We ran PBE+D3(BJ) calculations in Quantum ESPRESSO 7.5 for 7 crystals that contain chlorine. The table gives the resulting maximum zone-centre phonon frequency without LO shift and effective electron mass for each of them.

```
crystal             max. phonon at Γ, no LO shift (cm⁻¹)  electron mass (mₑ)
HgH4C4N2Cl2 (C2/m)                                  3156                 2.0
LiSe2ClO2 (Imm2)                                     876                 1.6
SnPbCl6 (R3)                                         286                 1.4
Cu2ICl (P4mm)                                        205                 0.2
LiGaNCl (R3m)                                        560                 0.2
Bi2Te2ICl (P3m1)                                     176                 0.2
Sb2Te2ICl (P3m1)                                     200                 0.2
```

Of all crystals here, Bi2Te2ICl comes out with the lowest maximum zone-centre phonon frequency without LO shift, 176 cm⁻¹. At the other end is HgH4C4N2Cl2, with 3156 cm⁻¹. On the whole, a higher maximum zone-centre phonon frequency without LO shift tends to come with a larger effective electron mass. LiGaNCl and SnPbCl6 go against this tendency. With a maximum zone-centre phonon frequency without LO shift of 560 cm⁻¹, LiGaNCl is above SnPbCl6 (286 cm⁻¹), while the effective electron mass of LiGaNCl, 0.2 mₑ, is smaller than that of SnPbCl6, 1.4 mₑ. Among the entries, 3 crystals contain iodine. Their maximum zone-centre phonon frequency without LO shift averages 194 cm⁻¹, and that of the other crystals 1220 cm⁻¹.